We calculated the formation energy and net spin moment per atom of 7 crystals that contain cobalt with PBE. The calculations used VASP 6.6.1. The table gives the results.

| crystal | formation energy (eV/atom) | net moment per atom (μB) |
|---|---|---|
| CdCoO2 (R3m) | −0.765 | 0.758 |
| Al3Co4B2 (P4/mmm) | −0.441 | 0.192 |
| CaCo6Sb3As (P-6m2) | −0.172 | 0.000 |
| Ta9CoRe4 (P6_3/mmc) | −0.103 | 0.000 |
| Mn2Co4Mo6C (Fd-3m) | −0.083 | 0.198 |
| Al5Co12Re12 (I-43m) | 0.002 | 0.278 |
| Sr3Co8C6 (Fmmm) | 0.175 | 0.192 |

Net spin moment per atom and formation energy vary without a clear pattern across the table. The formation energy ranges from −0.765 eV/atom for CdCoO2 to 0.175 eV/atom for Sr3Co8C6.